**Calculated mean nearest-neighbour distance and density of crystals that contain molybdenum**

This table gathers calculated values of mean nearest-neighbour distance and density for 13 crystals that contain molybdenum. The calculations used rev-vdW-DF2 and were run in VASP 6.6.1. We list the mean atomic mass for reference. It follows from the formula.

```
crystal	structure	mean atomic mass (u)	mean nearest-neighbour distance (Å)	density (g/cm³)
TiMoTe4	P2/m	109	2.75	7.097
WMo3Se8	Imm2	92	2.54	7.439
NbReMo2S8	Pmm2	61	2.41	5.657
ZrMo2O8	P-3m1	37	1.79	3.824
Pt2MoTe3Se3	P3m1	123	2.62	8.769
PtMoTe4	P-6m2	134	2.73	8.703
MoTeS	P3m1	85	2.55	6.633
W2Mo2Te6SeS	Pm	120	2.61	8.265
Mo2Te3S	P-3m1	101	2.63	7.194
WMoSeS3	Pm	76	2.43	6.792
Mo4Te6SeS	Pm	105	2.61	7.305
W2Mo3	C2/m	131	2.73	13.827
WMo2S6	P-6m2	63	2.41	5.684
```

The mean nearest-neighbour distance is largest for TiMoTe4 (2.75 Å) and smallest for ZrMo2O8 (1.79 Å). The mean atomic mass and the mean nearest-neighbour distance broadly rise together: where the mean atomic mass is higher, the mean nearest-neighbour distance is mostly larger. An exception appears for W2Mo2Te6SeS and Mo2Te3S, where W2Mo2Te6SeS has the higher mean atomic mass (120 u against 101 u) but a smaller mean nearest-neighbour distance (2.61 Å against 2.63 Å).